**Table of formation energy, density and volume per atom for crystals of space group P6/mmm that contain cadmium**

For 12 crystals of space group P6/mmm that contain cadmium, I calculated the formation energy, density and volume per atom with PBE in VASP 6.6.1, and the results are in the table below. Only the mean atomic mass is not a result of the calculations, since it follows from the formula.

```json
[
  {"crystal": "CaLi10Cd", "formation energy (eV/atom)": 0.043, "density (g/cm³)": 1.38, "volume per atom (Å³)": 22.2, "mean atomic mass (u)": 18.5},
  {"crystal": "CdC6", "formation energy (eV/atom)": -0.025, "density (g/cm³)": 2.32, "volume per atom (Å³)": 18.9, "mean atomic mass (u)": 26.4},
  {"crystal": "CaMg10Cd", "formation energy (eV/atom)": 0.082, "density (g/cm³)": 2.09, "volume per atom (Å³)": 26.2, "mean atomic mass (u)": 33.0},
  {"crystal": "CaZn10Cd", "formation energy (eV/atom)": -0.052, "density (g/cm³)": 6.32, "volume per atom (Å³)": 17.7, "mean atomic mass (u)": 67.2},
  {"crystal": "CdFe", "formation energy (eV/atom)": 0.396, "density (g/cm³)": 7.46, "volume per atom (Å³)": 18.7, "mean atomic mass (u)": 84.1},
  {"crystal": "CaCd2", "formation energy (eV/atom)": -0.341, "density (g/cm³)": 5.51, "volume per atom (Å³)": 26.6, "mean atomic mass (u)": 88.3},
  {"crystal": "Cs2Cd3SeN2", "formation energy (eV/atom)": 0.147, "density (g/cm³)": 3.93, "volume per atom (Å³)": 37.5, "mean atomic mass (u)": 88.8},
  {"crystal": "Cs2Cd3P2Se", "formation energy (eV/atom)": 0.009, "density (g/cm³)": 2.78, "volume per atom (Å³)": 55.5, "mean atomic mass (u)": 93.0},
  {"crystal": "Cs2Cd3As2Se", "formation energy (eV/atom)": 0.032, "density (g/cm³)": 2.79, "volume per atom (Å³)": 61.9, "mean atomic mass (u)": 104.0},
  {"crystal": "CaIn10Cd", "formation energy (eV/atom)": 0.028, "density (g/cm³)": 5.99, "volume per atom (Å³)": 30.1, "mean atomic mass (u)": 108.4},
  {"crystal": "Cd2Bi", "formation energy (eV/atom)": 0.113, "density (g/cm³)": 8.90, "volume per atom (Å³)": 27.0, "mean atomic mass (u)": 144.6},
  {"crystal": "CdBi2", "formation energy (eV/atom)": 0.102, "density (g/cm³)": 9.58, "volume per atom (Å³)": 30.6, "mean atomic mass (u)": 176.8}
]
```

Crystals with a larger volume per atom mostly have a higher mean atomic mass as well, though not in every case. Against this, CaLi10Cd has a larger volume per atom than CaZn10Cd (22.2 Å³ against 17.7 Å³), while its mean atomic mass is lower: 18.5 u against 67.2 u.